Each row gives one of 11 crystals of space group Cm. The columns hold the mean nearest-neighbour distance, formation energy and density, as calculated with PBEsol in VASP 6.6.1.

```
crystal      mean nearest-neighbour distance (Å)  formation energy (eV/atom)  density (g/cm³)
Mg2Zn3O5                                   1.970                       −1.97             4.55
Zr3HfTi2N4                                 2.136                       −1.51             7.66
Al3GaS6                                    2.287                       −0.97             3.06
Ta2O5                                      1.940                       −2.87             8.22
Ta3NbSe10                                  2.457                       −0.37             6.15
Ga2CdSnSb4                                 2.686                       −0.03             5.67
Al5Ga3As4P4                                2.363                       −0.23             3.62
LaYSc3BiO9                                 2.138                       −3.13             6.07
PtW2Si3                                    2.541                       −0.20            12.69
In6SbAs4P                                  2.615                       −0.16             5.50
Li4As3PSe8                                 2.447                       −0.54             4.69
```

Knowing the formation energy of a crystal in this table says little about its density. The 3 crystals that contain gallium have a mean density of 4.12 g/cm³. The others have a mean of 6.94 g/cm³.